For 14 crystals of space group R-3, we compute the band gaps with revTPSS, using VASP, and collect the results in the table below. Before these calculations, we relax the crystal structures with PBEsol. We do not calculate the mean atomic mass. We take it from the formula of each crystal.

```
crystal,mean atomic mass (u),band gap (eV)
LiVF3,23,2.54
LaZn2SbO6,49,2.88
Li8PbO6,24,2.69
Li8GeO6,15,4.39
La2ScAlO6,45,4.61
NaTaO3,50,4.80
KTaO3,54,4.63
Ba2LaSbO6,63,4.35
LiTaO3,47,4.54
Li8ZrO6,16,5.11
CaMo6S8,58,0.00
Sc2GaInO6,37,3.74
La2YAlO6,49,4.54
Li8SnO6,18,4.19
```

The band gap ranges from 0.00 eV for CaMo6S8 up to 5.11 eV for Li8ZrO6. The mean atomic mass does not follow the band gap in any clear way here. Li8GeO6 and Ba2LaSbO6 have nearly the same band gap (4.39 eV and 4.35 eV), but their mean atomic masses differ clearly (15 u and 63 u). The series Li8GeO6 4.39 eV, Li8SnO6 4.19 eV, Li8PbO6 2.69 eV replaces one element by the next one down its group, and each step lowers the band gap.